# Computed ionisation energy, band gap and electron affinity, films with (11-20) faces

I used CP2K with PBE+D3 to calculate the ionisation energy, band gap and electron affinity of the 14 films with (11-20) faces in this table. The structures were relaxed beforehand with PBE, not with the method used here.

```
crystal           crystal structure   film  ionisation energy (eV)  band gap (eV)  electron affinity (eV)
Ca2NF(11-20)                   R-3m  5.3 Å                    2.75            0.4                    2.36
CaZn2As2(11-20)               P-3m1  8.4 Å                    4.23            0.9                    3.33
Ga4SbAsP2(11-20)                R3m  8.1 Å                    4.90            1.1                    3.84
Al2O3(11-20)                   R-3c  9.6 Å                    7.04            3.2                    3.85
Al4AsP3(11-20)                  R3m  3.9 Å                    6.16            2.2                    3.92
GaInSb2(11-20)                  R3m  9.1 Å                    4.59            0.6                    3.96
Al2GaSb3(11-20)                P3m1  8.8 Å                    4.75            0.8                    3.99
GaInBi2(11-20)                 P3m1  7.0 Å                    4.48            0.4                    4.12
MgZn3O4(11-20)                 P3m1  8.2 Å                    5.95            1.6                    4.30
GaP(11-20)                 wurtzite  5.8 Å                    5.67            1.2                    4.50
ZnAlInO4(11-20)                 R3m  6.6 Å                    6.29            1.7                    4.58
In2PN(11-20)                   P3m1  7.8 Å                    5.36            0.7                    4.69
Ga2AsP(11-20)                   R3m  6.0 Å                    5.25            0.4                    4.83
InN(11-20)                 wurtzite  9.0 Å                    5.37            0.4                    4.97
```

Sorting by ionisation energy roughly sorts by band gap too, since higher ionisation energies tend to come with larger band gaps. One pair that does not fit is InN(11-20) (ionisation energy 5.37 eV, band gap 0.4 eV) and CaZn2As2(11-20) (ionisation energy 4.23 eV, band gap 0.9 eV). The ionisation energy of InN(11-20) is higher, and still its band gap is smaller.